Results for crystals that contain silver: Young's modulus and bulk modulus

The table lists the Young's modulus and bulk modulus of 8 crystals that contain silver, calculated with PBE in CP2K. The mean atomic mass is not a calculated result. It follows from the formula.

| crystal | structure | Young's modulus (GPa) | bulk modulus (GPa) | mean atomic mass (u) |
|---|---|---|---|---|
| LiTa2AgO6 | R32 | 199.1 | 146.65 | 57 |
| NbAg | Cmmm | 113.8 | 136.60 | 100 |
| CrAgS2 | R3m | 75.9 | 78.01 | 56 |
| AgSe3 | Im-3m | 77.4 | 68.42 | 86 |
| YAgS2 | R-3m | 35.0 | 63.91 | 65 |
| CuAgGeTe3 | Cm | 42.4 | 42.88 | 104 |
| K2AlAgCl6 | Fm-3m | 25.6 | 28.46 | 43 |
| K2InAgCl6 | Fm-3m | 20.6 | 26.54 | 51 |

There is a general tendency for the bulk modulus to be higher in crystals where the Young's modulus is higher. An exception appears with AgSe3, whose Young's modulus of 77.4 GPa exceeds that of CrAgS2 (75.9 GPa). Its bulk modulus, 68.42 GPa, is nevertheless lower than that of CrAgS2, 78.01 GPa. The highest bulk modulus in the table belongs to LiTa2AgO6 (146.65 GPa), the lowest to K2InAgCl6 (26.54 GPa).